## Results for crystals of space group C2/m: shear modulus, density, maximum zone-centre phonon frequency without LO shift and mean nearest-neighbour distance

Here we report calculated shear modulus, density, maximum zone-centre phonon frequency without LO shift and mean nearest-neighbour distance for 16 crystals of space group C2/m. All values come from EAM calculations run in LAMMPS.

```
crystal    shear modulus (GPa)  density (g/cm³)  max. phonon at Γ, no LO shift (cm⁻¹)  mean nearest-neighbour distance (Å)
Al3Cu4                   54.43              6.2                                381.12                                 2.58
Al4Ni3                   42.03              4.8                                374.11                                 2.40
Fe4Ni3                   80.58              8.4                                371.66                                 2.43
FeCo2Ni3                 67.43              8.7                                314.47                                 2.49
CoNiCu                   70.33              8.9                                308.49                                 2.49
FeCo3                    51.53              8.6                                306.66                                 2.51
Fe3CoNi2                 48.00              8.4                                296.79                                 2.51
CoCu4                    53.30              8.9                                276.09                                 2.53
Fe3Ni2Pd                 44.62              9.0                                273.52                                 2.51
FeNi4Pd2                 45.72              9.7                                273.36                                 2.51
Al6Ag                    26.17              3.8                                268.43                                 2.85
NiCu7                    53.23              8.9                                262.57                                 2.55
Fe3Co2Pd5                57.94             10.2                                250.65                                 2.64
CoNi6Pt7                 58.00             16.7                                245.34                                 2.59
Ag2Pt3                   60.80             17.6                                198.26                                 2.73
Pd2Pt3                   65.23             17.9                                193.44                                 2.74
```

Looking at the maximum zone-centre phonon frequency without LO shift, the largest value belongs to Al3Cu4 (381.12 cm⁻¹) and the smallest to Pd2Pt3 (193.44 cm⁻¹). The maximum zone-centre phonon frequency without LO shift and the density largely run against each other here: a higher maximum zone-centre phonon frequency without LO shift usually comes with a lower density. FeCo2Ni3 and Al6Ag run against this pattern. FeCo2Ni3 has the higher maximum zone-centre phonon frequency without LO shift (314.47 cm⁻¹ vs. 268.43 cm⁻¹), and still its density, 8.7 g/cm³, is higher than the 3.8 g/cm³ found for Al6Ag. FeNi4Pd2 (273.36 cm⁻¹) and Al6Ag (268.43 cm⁻¹) match closely in maximum zone-centre phonon frequency without LO shift. Their density, however, is 9.7 g/cm³ and 3.8 g/cm³, respectively. The 3 crystals that contain platinum have a mean maximum zone-centre phonon frequency without LO shift of 212.35 cm⁻¹, compared with 304.46 cm⁻¹ for the rest.